**Computed minimum direct gap and electron affinity of films with (10-10) faces**

The table below contains 10 films with (10-10) faces. For each of them it gives the minimum direct gap and electron affinity, which were calculated with HSE06@PBE using GPAW. The calculations use structures that had first been relaxed with r2SCAN.

```
crystal	crystal structure	film	minimum direct gap (eV)	electron affinity (eV)
CdS(10-10)	NiAs type	9.9 Å	1.351	4.92
CdPbSeS(10-10)	P6_3mc	10.7 Å	2.142	3.62
CdPbSe2(10-10)	P6_3mc	11.0 Å	1.988	3.76
Al2GaB3N6(10-10)	P31m	4.3 Å	3.263	2.65
AlN(10-10)	wurtzite	13.6 Å	4.109	2.52
SiC(10-10)	wurtzite	13.4 Å, H-capped	3.990	1.93
ZnSe(10-10)	P6_3mc	3.4 Å	3.168	3.32
MgO(10-10)	wurtzite	8.6 Å	4.615	2.28
AlGa5N6(10-10)	P31m	9.5 Å	3.272	3.47
MgTe(10-10)	P6_422	10.3 Å	2.702	3.35
```

There is a tendency, with some exceptions, for the minimum direct gap to be smaller in crystals where the electron affinity is larger. AlGa5N6(10-10) and ZnSe(10-10) go against this tendency. The electron affinity of AlGa5N6(10-10) (3.47 eV) is larger than that of ZnSe(10-10) (3.32 eV), yet its minimum direct gap (3.272 eV) is larger than the minimum direct gap of ZnSe(10-10) (3.168 eV). Averaged over the 3 crystals that contain cadmium, the minimum direct gap is 1.827 eV. For the remaining crystals the mean is 3.588 eV.